**Transverse speed of sound, elastic constant C11 and Young's modulus, crystals of three elements**

The table lists transverse speed of sound, elastic constant C11 and Young's modulus for 7 crystals of three elements. All values are calculated with PBEsol in ABINIT.

\begin{tabular}{lrrr}
\hline
crystal & transverse speed of sound (km/s) & C11 (GPa) & Young's modulus (GPa) \\
\hline
Cu3SbTe4 (P-43m) & 1.814 & 83.05 & 61.91 \\
KSnF3 (cubic perovskite) & 1.961 & 90.08 & 37.05 \\
KNbO3 (R3m) & 3.122 & 237.93 & 122.17 \\
BaSnO3 (cubic perovskite) & 3.676 & 283.21 & 238.56 \\
HfNiSi (half-Heusler) & 3.167 & 292.75 & 237.43 \\
AlInO3 (R-3c) & 3.552 & 333.43 & 211.34 \\
InBN2 (P-4m2) & 4.212 & 398.36 & 291.39 \\
\hline
\end{tabular}

Young's modulus and transverse speed of sound tend to rise together in this table. Cu3SbTe4 and KSnF3 go against this. Cu3SbTe4 has the higher Young's modulus (61.91 GPa against 37.05 GPa) but a lower transverse speed of sound (1.814 km/s against 1.961 km/s). The highest transverse speed of sound belongs to InBN2 at 4.212 km/s, the lowest transverse speed of sound to Cu3SbTe4 at 1.814 km/s.